## Formation energies of crystals that contain phosphorus from calculation

We calculated the formation energies of 14 crystals that contain phosphorus with PBE as implemented in VASP, and the table that follows reports the values obtained. The column giving the mean atomic mass is determined by the formula of each crystal rather than by the calculations.

| crystal | formation energy (eV/atom) | mean atomic mass (u) |
|---|---|---|
| Na2PbPN (P4/mmm) | 0.32 | 59.63 |
| CoNiPI (P3m1) | 0.01 | 68.88 |
| Cd3P2 (Ia-3) | −0.05 | 79.84 |
| AlIn3P2N2 (Ima2) | −0.13 | 57.68 |
| AlTlAsP (Pm) | −0.15 | 84.31 |
| In4SbAsP2 (P-4m2) | −0.17 | 89.74 |
| FeCo2WP2 (Pmc2_1) | −0.48 | 69.92 |
| TaMnMoP3 (R3) | −0.59 | 70.79 |
| AlB4PN4 (R3m) | −0.64 | 15.72 |
| B5PN4 (R3m) | −0.71 | 14.11 |
| ScAlP2 (P3m1) | −0.74 | 33.47 |
| Ti9Co2P4 (P4/mbm) | −0.90 | 44.84 |
| NbP (WC type) | −1.02 | 61.94 |
| HoNiP (I4_1md) | −1.23 | 84.87 |

At the upper end of the formation energy values stands Na2PbPN with 0.32 eV/atom, and at the lower end stands HoNiP with −1.23 eV/atom. No evident connection between the formation energy and the mean atomic mass can be read from the table.

Calculations of this kind do not show whether all of these crystals can actually be made, and some of them exist only on paper.